## Calculated density, minimum direct gap, lattice parameter c and volume per atom of crystals of space group P-3c1 that contain oxygen

Calculated density, minimum direct gap, lattice parameter c and volume per atom are given for 7 crystals of space group P-3c1 that contain oxygen, using PBE as implemented in VASP 6.6.1.

| crystal | density (g/cm³) | minimum direct gap (eV) | c (Å) | volume per atom (Å³) |
|---|---|---|---|---|
| CaSc2Si2O8 | 2.69 | 4.8 | 15.47 | 14.905 |
| Sc2CdSi2O8 | 3.38 | 3.8 | 15.15 | 14.604 |
| CaGa2Si2O8 | 3.37 | 3.8 | 15.18 | 13.775 |
| MgSc2Si2O8 | 2.86 | 4.9 | 14.60 | 13.322 |
| CaIn2Si2O8 | 3.79 | 2.7 | 15.76 | 15.278 |
| CaAl2Si2O8 | 2.69 | 4.7 | 14.93 | 13.228 |
| BaSc2Si2O8 | 3.07 | 4.6 | 16.62 | 17.099 |

We find the smallest lattice parameter c for MgSc2Si2O8, 14.60 Å, and the largest for BaSc2Si2O8, 16.62 Å. A larger lattice parameter c mostly goes with a larger volume per atom, though not in every case. For CaGa2Si2O8 and Sc2CdSi2O8, the trend is reversed: 15.18 Å against 15.15 Å in lattice parameter c, but 13.775 Å³ against 14.604 Å³ in volume per atom, so the volume per atom of CaGa2Si2O8 is smaller. Down the group in the series CaAl2Si2O8 14.93 Å, CaGa2Si2O8 15.18 Å, CaIn2Si2O8 15.76 Å, lattice parameter c rises at each step.